I calculated the defect formation energy, outward shift of the neighbours and maximum shift of a host atom of 18 tungsten vacancies with PET-MAD-S 1.6 in UPET, and the results are in the table below.

| crystal | crystal structure | defect | defect formation energy (eV) | mean outward shift of neighbours (Å) | max. shift of a host atom (Å) |
|---|---|---|---|---|---|
| WO3 | P-42_1m | W vacancy, cell of 31 atoms | 13.47 | −0.3 | 2.21 |
| TiWN2 | P-3m1 | W vacancy, cell of 35 atoms | −0.09 | 0.0 | 0.23 |
| TaWC2 | P-6m2 | W vacancy, cell of 31 atoms | 2.50 | 0.1 | 0.14 |
| TiWSi4 | F222 | W vacancy, cell of 35 atoms | 2.86 | 0.0 | 0.14 |
| WB4 | Immm | W vacancy, +1.5% biaxial strain in the (001) plane, cell of 39 atoms | 4.67 | −0.1 | 0.12 |
| CuW | P4/mmm | W vacancy, cell of 31 atoms | 2.28 | 0.0 | 0.11 |
| W3MoN4 | Cm | W vacancy (site 3 of 3), cell of 23 atoms | −2.47 | 0.1 | 0.11 |
| TiNbW2Si4 | Pmm2 | W vacancy (next to 6 Si, 4 Ti and 2 W), cell of 31 atoms | 1.49 | 0.0 | 0.10 |
| Ti3W3Sb2 | R32 | W vacancy, cell of 31 atoms | 1.49 | 0.0 | 0.10 |
| WMoSi4 | P2 | W vacancy (site 1 of 3), cell of 35 atoms | 2.16 | −0.1 | 0.10 |
| Nb2W | P-3m1 | W vacancy, +1% biaxial strain in the (0001) plane, cell of 26 atoms | 3.24 | 0.0 | 0.08 |
| WS2 | – | W vacancy, sheet, cell of 35 atoms | 5.61 | 0.0 | 0.08 |
| Ti3WC4 | R-3m | W vacancy, cell of 31 atoms | 3.47 | 0.0 | 0.07 |
| W3MoSi8 | C2/m | W vacancy (site 1 of 2), cell of 35 atoms | 3.57 | 0.0 | 0.06 |
| WMoSi2Ge2 | Cmmm | W vacancy, cell of 35 atoms | 2.63 | 0.0 | 0.06 |
| V4W3 | I4/mmm | W vacancy (14-fold site), cell of 34 atoms | 3.49 | 0.0 | 0.06 |
| Rh3W | P6_3/mmc | W vacancy, +1% biaxial strain in the (0001) plane, cell of 23 atoms | 1.74 | 0.0 | 0.04 |
| Ir3W | P6_3/mmc | W vacancy, cell of 23 atoms | 1.67 | 0.0 | 0.03 |

Comparing the maximum shift of a host atom with the outward shift of the neighbours, there is no clear relation between them for this set of crystals. All defects here are neutral. Their energies refer to atoms exchanged with the pure elements.